Lattice parameter a and band gap of crystals of space group P3m1 that contain nitrogen

All lattice parameter a and band gap values in the following table come from r2SCAN+D4 calculations in the unnamed code. The table covers 7 crystals of space group P3m1 that contain nitrogen.

```
crystal   a (Å)  band gap (eV)
GaAlN2     3.14            3.5
InAlN2     3.30            1.4
Al6AsPN4   3.34            0.0
Ga6AsPN4   3.40            0.0
GaIn2N3    3.40            0.3
In6AsPN4   3.74            0.0
In3P2N     3.95            0.0
```

A larger band gap tends to come with a smaller lattice parameter a here, although the pattern is not strict. Among the exceptions I count GaIn2N3 and Al6AsPN4. Here the crystal with the larger band gap, GaIn2N3 (0.3 eV against 0.0 eV), has the larger lattice parameter a (3.40 Å against 3.34 Å).